Computed values of substitution energy, change in volume per atom and distance to the site's neighbours for point defects in crystals that contain zinc

For 18 point defects in crystals that contain zinc, the substitution energy, change in volume per atom and distance to the site's neighbours were computed at the MACE-MPA-0+D3(BJ) level with MACE 0.3.16. The results are collected in the table.

```
crystal      crystal structure                                                               defect  substitution energy (eV)  change in volume (%)  mean distance to neighbours (Å)
Zn2SiO4                  I-42d                                           In-doped, cell of 28 atoms                      5.80                  4.77                             2.05
Mg3ZnGe2O8                R-3m                                           In-doped, cell of 28 atoms                      1.91                  3.38                             2.03
MgZnCl4                   C2/m  Bi-doped, +1.6% biaxial strain in the (100) plane, cell of 36 atoms                      3.62                  2.58                             2.71
Zn3Cd2O5                    Cm                                            S-doped, cell of 30 atoms                      1.47                  2.37                             2.40
Zn3Cd3TeSe5               P3m1                                            I-doped, cell of 36 atoms                      0.37                  1.78                             2.90
ZnTe               zinc blende                                           Ag-doped, cell of 32 atoms                      0.99                  1.33                             2.74
Cu2ZnSnSe4               I-42m                                           Mn-doped, cell of 32 atoms                     -0.30                  1.14                             2.49
ZnGeO3                    Pnma                                           Ga-doped, cell of 40 atoms                      0.25                  0.55                             1.99
ZnCdSeS                   Pmm2                                            P-doped, cell of 32 atoms                      1.56                  0.08                             2.38
MgZn4CdO6                 P3m1                                            N-doped, cell of 36 atoms                      4.32                 -0.07                             1.96
TiZnO3                    C2/m                                           Mg-doped, cell of 30 atoms                     -3.10                 -0.12                             2.11
MgZn3Se2S2                P3m1                                           Cu-doped, cell of 32 atoms                      1.50                 -0.25                             2.40
ZnO                  rock salt                                           Al-doped, cell of 32 atoms                     -2.65                 -0.30                             1.97
ZnF2                    rutile                                           Al-doped, cell of 24 atoms                     -3.49                 -0.73                             1.86
MgZn7O8                   Amm2                                           Al-doped, cell of 32 atoms                     -3.13                 -0.75                             1.80
LiNbZnO4                P4_122                                           Ti-doped, cell of 28 atoms                     -0.41                 -1.35                             2.00
ZnHg2Te3                    C2                                           Ag-doped, cell of 24 atoms                      0.36                 -1.52                             2.73
ZnN2O6                    Pa-3                                           Al-doped, cell of 36 atoms                     -2.67                 -1.59                             1.93
```

The substitution energy ranges from -3.49 eV for Al-doped ZnF2 to 5.80 eV for In-doped Zn2SiO4. Crystals with a larger change in volume per atom tend to have a higher substitution energy as well. An exception is formed by Mg-doped TiZnO3 and Ag-doped ZnHg2Te3: the change in volume per atom of Mg-doped TiZnO3 (-0.12 %) is larger than that of Ag-doped ZnHg2Te3 (-1.52 %), yet its substitution energy (-3.10 eV) is lower than that of Ag-doped ZnHg2Te3 (0.36 eV). Also inconsistent with the tendency are the values for S-doped Zn3Cd2O5 and N-doped MgZn4CdO6. The substitution energy of S-doped Zn3Cd2O5 is lower (1.47 eV against 4.32 eV), even though S-doped Zn3Cd2O5 has the larger change in volume per atom (2.37 % against -0.07 %).

The energies listed are for neutral defects, the atoms being exchanged with the pure elements.